**Results for crystals that contain osmium: formation energy, minimum direct gap and density**

For 8 crystals that contain osmium I computed the formation energy, minimum direct gap and density with r2SCAN in VASP. The table gives the results.

| crystal | structure | formation energy (eV/atom) | minimum direct gap (eV) | density (g/cm³) |
|---|---|---|---|---|
| Os2Ge3 | P-4c2 | -0.07 | 1.01 | 12.8 |
| In3Os | P4_2/mnm | -0.08 | 0.88 | 9.7 |
| OsSb2 | Pnnm | -0.08 | 0.95 | 11.1 |
| OsAs2 | Pnnm | -0.30 | 1.10 | 11.0 |
| Al3GaOs2 | C2 | -0.55 | 1.08 | 10.6 |
| OsP2 | Pnnm | -0.61 | 1.19 | 9.4 |
| SrCaOsH6 | F-43m | -0.68 | 2.92 | 5.2 |
| Os2Sb2O7 | Fd-3m | -1.09 | 0.33 | 9.3 |

The density and the formation energy tend to go together: a higher density mostly comes with a higher formation energy. This does not hold for OsAs2 and In3Os. With 11.0 g/cm³ against 9.7 g/cm³, OsAs2 has the higher density, yet its formation energy is lower: -0.30 eV/atom against -0.08 eV/atom. Os2Ge3 has the highest formation energy in the table (-0.07 eV/atom), and Os2Sb2O7 has the lowest formation energy (-1.09 eV/atom). In the series OsP2 -0.61 eV/atom, OsAs2 -0.30 eV/atom, OsSb2 -0.08 eV/atom, where one element moves down a group, the formation energy rises at each step. OsP2 and Os2Sb2O7 are almost equal in density, at 9.4 g/cm³ and 9.3 g/cm³. Their formation energies, -0.61 eV/atom and -1.09 eV/atom, are clearly apart.